For 12 films with (11-20) faces I computed the ionisation energy, electron affinity and minimum direct gap with revTPSS in VASP 6.6.1. The table gives the results. I used structures that had been relaxed beforehand with r2SCAN.

| crystal | crystal structure | film | ionisation energy (eV) | electron affinity (eV) | minimum direct gap (eV) |
|---|---|---|---|---|---|
| AlInSbP(11-20) | R3m | 10.7 Å | 5.05 | 4.2 | 1.0 |
| B3SbAs2(11-20) | P3m1 | 3.5 Å | 5.21 | 4.1 | 1.5 |
| MgHgTe2(11-20) | R3m | 9.2 Å | 5.43 | 4.0 | 1.5 |
| CdSe(11-20) | wurtzite | 6.4 Å | 5.88 | 3.9 | 2.0 |
| InSb(11-20) | wurtzite | 9.2 Å | 4.81 | 3.7 | 1.2 |
| Al5SbAs3P(11-20) | R3m | 4.0 Å | 5.70 | 3.7 | 2.1 |
| Al4SbAsP2(11-20) | R3m | 4.1 Å | 5.72 | 3.6 | 2.1 |
| AgHF2(11-20) | R-3m | 3.7 Å | 6.28 | 3.6 | 2.7 |
| SnPb2Se3(11-20) | P-3m1 | 8.6 Å | 4.38 | 3.5 | 1.1 |
| LiBC(11-20) | P6_3/mmc | 6.9 Å | 4.44 | 3.3 | 1.2 |
| MgSe(11-20) | wurtzite | 6.3 Å | 6.08 | 3.0 | 3.1 |
| NaTaN2(11-20) | R-3m | 9.3 Å | 3.77 | 2.1 | 1.6 |

Broadly, the minimum direct gap rises with the ionisation energy across the table, though not in every case. Compared with NaTaN2(11-20), AlInSbP(11-20) has a higher ionisation energy (5.05 eV against 3.77 eV) and still a minimum direct gap that is smaller (1.0 eV against 1.6 eV).